Films that contain magnesium and their calculated band gap, electron affinity and ionisation energy

Calculations with GPAW at the HSE06@PBE level supply the band gap, electron affinity and ionisation energy of the 17 films that contain magnesium assembled in the table. All crystals were first relaxed at the PBEsol level, and these structures were then used throughout.

| crystal | crystal structure | film | band gap (eV) | electron affinity (eV) | ionisation energy (eV) |
|---|---|---|---|---|---|
| MgBeO2(11-20) | P3m1 | 4.5 Å | 4.921 | 1.879 | 6.80 |
| LiMgN(101) | P4_2/mmc | 8.6 Å | 2.152 | 1.891 | 4.04 |
| MgSiO3(100) | C2/m | 6.2 Å | 6.705 | 2.398 | 9.10 |
| MgWO4(001) | P2/c | 4.9 Å | 6.318 | 2.632 | 8.95 |
| Na2MgCl4(100) | Pbam | 6.9 Å | 5.308 | 2.652 | 7.96 |
| MgTa2O6(010) | Pmn2_1 | 11.0 Å | 5.451 | 2.968 | 8.42 |
| MgZn2S3(100) | I-4m2 | 3.8 Å | 4.114 | 2.996 | 7.11 |
| MgZn2Te3(11-20) | P3m1 | 8.7 Å | 2.842 | 3.046 | 5.89 |
| MgTe(10-10) | wurtzite | 11.9 Å | 3.272 | 3.067 | 6.34 |
| MgZnSe2(11-20) | R3m | 4.1 Å | 3.682 | 3.090 | 6.77 |
| Mg2SeS(11-20) | R-3m | 3.8 Å | 2.829 | 3.164 | 5.99 |
| MgCd2S3(11-20) | P3m1 | 4.1 Å | 3.488 | 3.400 | 6.89 |
| MgCdSeS(11-20) | R3m | 6.2 Å | 3.051 | 3.432 | 6.48 |
| MgZn2CdO4(010) | Cm | 5.0 Å | 3.119 | 3.938 | 7.06 |
| MgGeAs2(010) | Pna2_1 | 8.4 Å | 1.666 | 3.942 | 5.61 |
| MgZnCdO3(010) | Cm | 8.3 Å | 2.907 | 4.136 | 7.04 |
| MgSiAs2(110) | I-42d | 6.3 Å | 0.941 | 4.525 | 5.47 |

In most of these crystals a larger band gap is matched by a higher ionisation energy, although this holds as a tendency rather than a rule. A counterexample is provided by MgBeO2(11-20), whose band gap is larger than that of MgZn2CdO4(010) (4.921 eV against 3.119 eV) while its ionisation energy is lower (6.80 eV against 7.06 eV). The highest ionisation energy in the set belongs to MgSiO3(100) (9.10 eV), and the lowest to LiMgN(101) (4.04 eV). For the 6 crystals that contain oxygen, the mean ionisation energy comes to 7.89 eV, and for the remaining crystals to 6.23 eV.